For 14 crystals that contain gold I computed the minimum direct gaps using MS2 as implemented in GPAW 26.7.0. The values are collected below. The geometries come from an earlier relaxation with PBEsol. The mean atomic mass is determined by the formula and is not a computed result.

| crystal | structure | mean atomic mass (u) | minimum direct gap (eV) |
|---|---|---|---|
| AlAuF4 | Cmmm | 50 | 1.0 |
| Li2AuAsS4 | P-42m | 52 | 0.8 |
| Rb2GaAuF6 | Fm-3m | 55 | 0.8 |
| Au2O3 | Fdd2 | 88 | 1.6 |
| RbAuBr4 | P2_1/c | 100 | 2.0 |
| InAuAsCl | R3m | 106 | 0.3 |
| AgAuS | Cmcm | 112 | 0.5 |
| TaAu3S4 | P-43m | 113 | 1.2 |
| KAu3Se2 | P-3m1 | 131 | 1.5 |
| ZrCdAu6Se6 | R3 | 133 | 0.8 |
| RbAu3Se2 | P-3m1 | 139 | 1.7 |
| AgAuI2 | R3m | 140 | 0.4 |
| CsAu3Se2 | P-3m1 | 147 | 1.9 |
| TaAu3Te2Se2 | Cmm2 | 148 | 1.3 |

RbAuBr4 has the largest minimum direct gap in the table, 2.0 eV, and InAuAsCl the smallest, 0.3 eV. In this set the minimum direct gap does not follow the mean atomic mass in any clear way. The minimum direct gap grows steadily along KAu3Se2 1.5 eV, RbAu3Se2 1.7 eV, CsAu3Se2 1.9 eV.